Calculated values of minimum direct gap and elastic constant C33 for 20 crystals that contain gallium follow. Method: r2SCAN. Program: unnamed code.

| crystal | structure | minimum direct gap (eV) | C33 (GPa) |
|---|---|---|---|
| Ga2SbAs | P-4m2 | 0.3 | 99.83 |
| Ga2InAs3 | P6_3mc | 0.3 | 147.98 |
| Ga3SbAs2 | I-4m2 | 0.5 | 104.18 |
| AlGaInAs3 | P6_3mc | 0.6 | 147.49 |
| AlGa2Sb2As | P3m1 | 0.6 | 123.90 |
| Al3Ga2InAs6 | P31m | 1.3 | 153.41 |
| Ga3AlAs4 | P-4m2 | 1.3 | 116.79 |
| AlGaInP3 | P3m1 | 1.5 | 166.47 |
| AlGa3P4 | P-4m2 | 1.9 | 140.57 |
| Sr2GaSbO6 | P4/mmm | 2.0 | 251.11 |
| AlGa2P3 | I-4m2 | 2.1 | 140.32 |
| GaCuO2 | P6_3/mmc | 2.2 | 516.30 |
| ScGa5N6 | R3 | 2.6 | 295.63 |
| AlGaIn2O6 | P-6m2 | 2.8 | 315.55 |
| MgGaInO4 | R3m | 2.9 | 253.10 |
| Ga3InO6 | R3 | 3.1 | 316.94 |
| Ga2O3 | R-3c | 3.8 | 376.81 |
| TaGaO4 | I4_1/amd | 4.2 | 493.92 |
| ScGa3O6 | R3 | 4.3 | 326.21 |
| ScGaO3 | R3c | 4.7 | 267.15 |

Where the minimum direct gap is larger, the elastic constant C33 is usually higher too. Compare ScGaO3 and GaCuO2: minimum direct gap 4.7 eV against 2.2 eV, elastic constant C33 267.15 GPa against 516.30 GPa. Despite the larger minimum direct gap, ScGaO3 has the lower elastic constant C33. The 9 crystals that contain oxygen have a mean elastic constant C33 of 346.34 GPa, the others one of 148.78 GPa.